Listed below are the outward shift of the neighbours and maximum shift of a host atom of 8 gallium vacancies in crystals that contain phosphorus. The values were calculated with MACE at the MACE-MPA-0 level.

| crystal | crystal structure | defect | mean outward shift of neighbours (Å) | max. shift of a host atom (Å) |
|---|---|---|---|---|
| GaInAsP | P3m1 | Ga vacancy, cell of 35 atoms | -0.2 | 0.2 |
| Ga2InP3 | Imm2 | Ga vacancy, cell of 29 atoms | -0.1 | 0.1 |
| Al5Ga3AsP7 | R3m | Ga vacancy (site 2 of 3), cell of 47 atoms | -0.1 | 0.1 |
| AlGa4AsP4 | Cm | Ga vacancy (site 3 of 4), cell of 29 atoms | -0.1 | 0.1 |
| Mg2VGaP4 | I-4 | Ga vacancy, cell of 31 atoms | -0.7 | 1.7 |
| AlGa3AsP3 | P3m1 | Ga vacancy (next to 3 As and 1 P), cell of 31 atoms | -0.3 | 0.4 |
| Ga3In2As4P | R3m | Ga vacancy (site 1 of 3), cell of 29 atoms | -0.2 | 0.3 |
| Ga7As3P4 | R3 | Ga vacancy (site 3 of 3), cell of 41 atoms | -0.1 | 0.1 |

Crystals with a larger maximum shift of a host atom tend to show a smaller outward shift of the neighbours.